Below are 8 crystals that contain scandium with their band gap, mean nearest-neighbour distance and maximum zone-centre phonon frequency without LO shift. All values were calculated with PBEsol using ABINIT 10.8.3.

| crystal | structure | band gap (eV) | mean nearest-neighbour distance (Å) | max. phonon at Γ, no LO shift (cm⁻¹) |
|---|---|---|---|---|
| ScAlIn2N4 | R-3m | 1.7 | 2.202 | 634.4 |
| Sc2AlInN4 | C2/m | 1.6 | 2.157 | 651.4 |
| YScN2 | P3m1 | 1.2 | 2.174 | 548.2 |
| ScN | P6_3/mmc | 0.3 | 2.131 | 501.8 |
| ScAg | CsCl type | 0.0 | 2.929 | 167.7 |
| ScRu | CsCl type | 0.0 | 2.743 | 216.5 |
| ScPt | CsCl type | 0.0 | 2.821 | 169.4 |
| ScS | rock salt | 0.0 | 2.573 | 326.2 |

The maximum zone-centre phonon frequency without LO shift and the band gap broadly move together: crystals with a higher maximum zone-centre phonon frequency without LO shift generally have a larger band gap. For Sc2AlInN4 and ScAlIn2N4 the order is different: Sc2AlInN4 has the higher maximum zone-centre phonon frequency without LO shift (651.4 cm⁻¹ versus 634.4 cm⁻¹), while its band gap (1.6 eV) is smaller than that of ScAlIn2N4 (1.7 eV). Splitting the table, the 4 crystals that contain nitrogen give a mean band gap of 1.2 eV, and the rest give 0.0 eV.